Distance to the site's neighbours and change in volume per atom of point defects in crystals that contain niobium

I calculated the distance to the site's neighbours and change in volume per atom of 8 point defects in crystals that contain niobium with MACE-MPA-0 in MACE, and the table below lists the results.

```
crystal    crystal structure                      defect  mean distance to neighbours (Å)  change in volume (%)
Ba2TiNbO6             P4/mmm                    16.7% Cl                            3.000                  25.2
Nb3Au                  Pm-3n  Pt-doped, cell of 32 atoms                            2.905                  −0.2
NbN                NiAs type                       25% F                            2.628                  19.0
LaNbO4                I4_1/a  Sr-doped, cell of 24 atoms                            2.608                   1.7
Nb4CN2                 I-4m2   O-doped, cell of 35 atoms                            2.263                   0.0
Ta3Nb2C5              I4/mmm                       10% B                            2.260                   0.8
HfTaNbC3                I4mm  Ti-doped, cell of 30 atoms                            2.238                  −0.6
ScNbPb2O6               Amm2                     16.7% N                            2.230                  −0.5
```

There is a tendency for the change in volume per atom to be larger in crystals whose distance to the site's neighbours is larger, but it does not hold for every pair. Pt-doped Nb3Au does not fit this: its distance to the site's neighbours is larger than that of Sr-doped LaNbO4 (2.905 Å against 2.608 Å), yet its change in volume per atom is smaller (−0.2 % against 1.7 %). NbN with 25% F and Sr-doped LaNbO4 are almost equal in distance to the site's neighbours, at 2.628 Å and 2.608 Å. Their changes in volume per atom, 19.0 % and 1.7 %, are not. The 3 crystals that contain carbon have a mean change in volume per atom of 0.1 %, the others one of 9.0 %. The change in volume per atom ranges from −0.6 % for Ti-doped HfTaNbC3 to 25.2 % for Ba2TiNbO6 with 16.7% Cl.